**Crystals of three elements and their calculated bulk modulus, Poisson's ratio and mean nearest-neighbour distance**

Listed below are the calculated bulk modulus, Poisson's ratio and mean nearest-neighbour distance of 7 crystals of three elements. The calculations were done with MACE-MPA-0+D3(BJ) in MACE.

| crystal | structure | bulk modulus (GPa) | Poisson's ratio | mean nearest-neighbour distance (Å) |
|---|---|---|---|---|
| GeSn2Se6 | C2/m | 26.45 | 0.27 | 2.6440 |
| Na3AsS4 | I-43m | 31.36 | 0.33 | 2.4348 |
| RbNiCl3 | P6_3/mmc | 21.76 | 0.30 | 2.6181 |
| BiSbTe3 | P2/m | 38.11 | 0.30 | 3.0559 |
| MgZn6O7 | C2/m | 188.06 | 0.32 | 2.1346 |
| Sb2Te2Se | Pm | 33.02 | 0.28 | 2.9453 |
| Hf5SiN8 | R-3m | 217.22 | 0.32 | 2.0227 |

The largest mean nearest-neighbour distance in the table belongs to BiSbTe3, with 3.0559 Å, and the smallest mean nearest-neighbour distance to Hf5SiN8, with 2.0227 Å. Looking down the table, one sees that the Poisson's ratio mostly runs opposite to the mean nearest-neighbour distance: crystals with a larger mean nearest-neighbour distance usually have a lower Poisson's ratio. A comparison of BiSbTe3 with GeSn2Se6 runs against this tendency: BiSbTe3 has a larger mean nearest-neighbour distance (3.0559 Å against 2.6440 Å), and yet its Poisson's ratio, 0.30, is higher than the 0.27 of GeSn2Se6.